**Films with (010) faces that contain oxygen: calculated band gap, electron affinity and mean nearest-neighbour distance**

The table below gives the band gap, electron affinity and mean nearest-neighbour distance for 20 films with (010) faces that contain oxygen. All values were obtained from r2SCAN calculations carried out in VASP.

| crystal | crystal structure | film | band gap (eV) | electron affinity (eV) | mean nearest-neighbour distance (Å) |
|---|---|---|---|---|---|
| LiBO2(010) | P2_1/c | 8.7 Å | 5.98 | 0.74 | 1.484 |
| CaAl2O4(010) | P2_1/m | 5.7 Å | 4.37 | 1.20 | 1.926 |
| LaLuY2O6(010) | Cm | 3.6 Å | 3.15 | 1.60 | 2.142 |
| Y2Si2O7(010) | P2_1/c | 5.4 Å | 4.30 | 2.11 | 1.729 |
| Y2O3(010) | Pccn | 6.1 Å | 3.21 | 2.74 | 2.211 |
| HfO2(010) | Pca2_1 | 5.0 Å | 4.05 | 3.46 | 1.988 |
| Ta2O5(010) | Pmmn | 6.5 Å | 2.37 | 3.50 | 1.928 |
| HfTiO4(010) | P2_12_12 | 5.1 Å | 3.36 | 3.65 | 1.861 |
| SiO2(010) | Cc | 8.7 Å | 2.36 | 4.34 | 1.569 |
| Nb2O5(010) | Pmmn | 19.5 Å | 1.61 | 4.46 | 1.859 |
| ZnCdO2(010) | Cm | 5.1 Å | 1.36 | 4.55 | 1.971 |
| Ag2SO4(010) | Fddd | 8.5 Å | 1.73 | 4.66 | 1.730 |
| MgCd3O4(010) | Amm2 | 12.9 Å | 0.81 | 4.78 | 2.057 |
| NbVO5(010) | Cm | 5.6 Å | 2.02 | 4.82 | 1.741 |
| HfSnO4(010) | Pnc2 | 9.8 Å | 2.94 | 4.99 | 2.001 |
| SnSiO4(010) | Cmmm | 12.9 Å | 2.19 | 5.37 | 1.844 |
| ZrGeO4(010) | Cmmm | 6.7 Å | 2.37 | 5.45 | 1.904 |
| V2O5(010) | Pmmn | 17.4 Å | 1.24 | 5.66 | 1.698 |
| HfGeO4(010) | Cmmm | 13.3 Å | 1.97 | 5.71 | 1.917 |
| TiSiO4(010) | Cmmm | 9.4 Å | 0.97 | 6.67 | 1.817 |

The largest electron affinity in the table belongs to TiSiO4(010) (6.67 eV) and the smallest electron affinity to LiBO2(010) (0.74 eV). A larger electron affinity is, for most of the crystals, accompanied by a smaller band gap.

This trend is not without exceptions. ZrGeO4(010) has a larger electron affinity than Nb2O5(010) (5.45 eV against 4.46 eV), yet its band gap is larger (2.37 eV against 1.61 eV). The mean electron affinity is 2.15 eV among the 3 crystals that contain yttrium and 4.35 eV among the remaining ones.